# Density and volume per atom across a set of crystals of space group P6/mmm

We calculated the density and volume per atom of 9 crystals of space group P6/mmm with PBE, running the calculations in VASP 6.6.1. The table gathers the results. Note the difference in origin: the mean atomic mass follows from the formula, not from the calculations.

```
crystal  density (g/cm³)  volume per atom (Å³)  mean atomic mass (u)
GaH2                4.73                   8.4                    24
Ti4C3               3.33                  16.2                    33
Sr2In               4.58                  35.1                    97
C4N                 1.94                  10.7                    12
Al3Si2B             2.35                  17.4                    25
Ta2Hg              16.08                  19.4                   187
Al4O                2.18                  18.9                    25
Sb2Se5              3.12                  48.5                    91
HfNiP2              7.10                  17.5                    75
```

Scanning the volume per atom column, you will find the largest value for Sb2Se5, at 48.5 Å³, and the smallest for GaH2, at 8.4 Å³. In this table, mean atomic mass and volume per atom tend to move in the same direction, with a higher mean atomic mass in most cases pairing with a larger volume per atom. The trend breaks for Ta2Hg and Sb2Se5: Ta2Hg has a higher mean atomic mass (187 u, against 91 u for Sb2Se5), but the volume per atom of Ta2Hg is smaller, at 19.4 Å³ against 48.5 Å³.

It is common for PBE to give slightly larger volumes than measured. The densities are then slightly too low.